We calculated the mean nearest-neighbour distances of 8 crystals that contain germanium with PET-OMat-S, running UPET, and the values are set out in the table below. The mean atomic mass was not a result of the calculations. It followed directly from the formula.

```
crystal,structure,mean nearest-neighbour distance (Å),mean atomic mass (u)
Si7Ge4SnC4,P3m1,2.08,41
GeSn3O8,Cmmm,2.00,46
Co3NiSi3Ge,R3,2.33,49
SiGe3C,R3m,2.18,52
HfFe6Ge6,P6/mmm,2.52,73
SiGeSn,Cm,2.48,73
ScGeSbTe4,I-4m2,2.96,107
Pt4SiGe,P-6m2,2.55,147
```

Where the mean atomic mass was higher, the mean nearest-neighbour distance was mostly larger too. An exception was found in GeSn3O8 and Si7Ge4SnC4. Although the mean atomic mass was higher for GeSn3O8 (46 u) than for Si7Ge4SnC4 (41 u), the mean nearest-neighbour distance of GeSn3O8 was smaller: 2.00 Å against 2.08 Å. Of all the crystals listed, ScGeSbTe4 had the largest mean nearest-neighbour distance and GeSn3O8 the smallest.